### Density and elastic constant C11, calculated for crystals of space group P4/mmm

This table holds calculated density and elastic constant C11 for 13 crystals of space group P4/mmm. The method was PET-OMat-S+D3(BJ), and the program was UPET 0.3.1.

```
crystal	density (g/cm³)	C11 (GPa)
BaZr2PbO6	7.045	297.71
ScAl2InN4	5.410	432.80
BaCaZr2O6	5.253	314.61
YAlN2	5.006	377.79
YSc5N6	4.662	395.17
CsNaPb2Br6	4.114	45.72
Rb2ICl	3.828	36.74
RbKIBr	3.242	22.20
Na3HI2	2.917	29.69
Rb5PH2	2.568	24.76
K5PH2	1.489	29.01
Na5PH2	1.489	42.30
Li5PH2	1.140	77.34
```

As a rule, though not in every case, the crystals with a higher elastic constant C11 also have a higher density. The tendency fails for Li5PH2 and RbKIBr: elastic constant C11 77.34 GPa against 22.20 GPa, density 1.140 g/cm³ against 3.242 g/cm³. The crystal with the higher elastic constant C11, Li5PH2, has the lower density. BaZr2PbO6 has the highest density in the table, 7.045 g/cm³. The lowest belongs to Li5PH2, with 1.140 g/cm³. Mean density: 1.671 g/cm³ for the 4 crystals that contain phosphorus, 4.609 g/cm³ for the others.